### Calculated band gap, effective electron mass and effective hole mass of crystals of four elements

Using LAK calculations run in VASP 6.6.1, the band gap, effective electron mass and effective hole mass were determined for 8 crystals of four elements. The results are shown below. Structural relaxation had been carried out with LDA before the properties were calculated. Of the quantities in the table, the mean atomic mass is the one that follows from the formula rather than from a calculation.

| crystal | mean atomic mass (u) | band gap (eV) | electron mass (mₑ) | hole mass (mₑ) |
|---|---|---|---|---|
| Lu2AlGaO6 (C2/m) | 54.3 | 4.8 | 0.41 | 2.173 |
| CsLiPb2Cl6 (P4/mmm) | 76.7 | 2.1 | 0.66 | 0.198 |
| Li2NbBiO6 (R3) | 41.2 | 2.1 | 0.70 | 2.013 |
| Li2Bi2Se3S (Imm2) | 87.6 | 0.9 | 0.11 | 0.129 |
| Li4Zn4AsP3 (P-43m) | 38.1 | 1.7 | 0.31 | 0.262 |
| TaSn2BiO6 (I4/m) | 72.3 | 1.6 | 0.39 | 0.476 |
| Li4Zn4As3P (P-43m) | 45.4 | 1.6 | 0.31 | 0.228 |
| Sc2AlInO6 (R3) | 32.8 | 4.7 | 0.52 | 1.862 |

Sorting the crystals by effective electron mass reveals a general tendency for the band gap to be larger where the effective electron mass is larger. A counterexample is provided by Li2NbBiO6, whose effective electron mass of 0.70 mₑ is larger than the 0.41 mₑ of Lu2AlGaO6, while its band gap of 2.1 eV is smaller than that of Lu2AlGaO6, which is 4.8 eV. Among all entries, the largest effective electron mass is found for Li2NbBiO6 and the smallest effective electron mass for Li2Bi2Se3S, with values of 0.70 mₑ and 0.11 mₑ respectively.